Listed are 6 indium vacancies and their maximum shift of a host atom and defect formation energy. The calculations used PBE+D3(BJ) and were carried out in the unnamed plane-wave code.

```
crystal	crystal structure	defect	max. shift of a host atom (Å)	defect formation energy (eV)
Ga3InSe4	P2_1/m	In vacancy, cell of 31 atoms	1.391	2.2
Al2GaInN4	P-42m	In vacancy, cell of 31 atoms	0.052	5.9
In6Se5S	Cm	In vacancy (site 2 of 6), cell of 35 atoms	1.381	2.4
InS	C2/m	In vacancy, +1% biaxial strain in the (001) plane, cell of 35 atoms	0.596	2.4
GaInSeS	P3m1	In vacancy (next to 1 Ga and 3 S), cell of 31 atoms	0.659	3.3
GaIn3Se2S2	P3m1	In vacancy (site 2 of 3), +1.5% biaxial strain in the (0001) plane, cell of 31 atoms	1.347	2.6
```

There is a broad trend in the table. A larger maximum shift of a host atom tends to go with a lower defect formation energy, though not in every case. The In vacancy in GaIn3Se2S2 and the In vacancy in InS go against this. Although the In vacancy in GaIn3Se2S2 has the larger maximum shift of a host atom of the two (1.347 Å and 0.596 Å), its defect formation energy of 2.6 eV is higher than the 2.4 eV of the In vacancy in InS. Each defect is neutral, and its energy assumes that atoms are exchanged with the pure elements.